The table below lists the minimum direct gap, density and mean nearest-neighbour distance of 11 crystals that contain sulfur, all calculated with SCAN in GPAW.

```
crystal   structure  minimum direct gap (eV)  density (g/cm³)  mean nearest-neighbour distance (Å)
Sr2SeS       P4/mmm                      2.8            4.079                                3.077
Ba2SeS       P4/mmm                      2.4            4.564                                3.273
NaS           P-62m                      2.0            2.063                                2.506
CdZnS2        P-4m2                      1.9            4.557                                2.388
LiS           P-62m                      1.8            1.910                                2.368
ZnCd3S4       P-43m                      1.7            4.688                                2.414
CdS        wurtzite                      1.5            4.775                                2.535
Sc2BeP2S      P-6m2                      1.5            2.515                                2.309
YAgTeS         Pmm2                      0.9            5.779                                2.667
Zn2TeS         P3m1                      0.7            5.114                                2.407
Pb2SeS       P4/mmm                      0.4            7.856                                3.026
```

- On the whole, the minimum direct gap and the density move in opposite directions: a larger minimum direct gap tends to come with a lower density.
- Sr2SeS and LiS do not follow this. The minimum direct gap of Sr2SeS is larger (2.8 eV versus 1.8 eV), but its density of 4.079 g/cm³ is higher than the 1.910 g/cm³ of LiS.
- The minimum direct gap ranges from 0.4 eV for Pb2SeS up to 2.8 eV for Sr2SeS.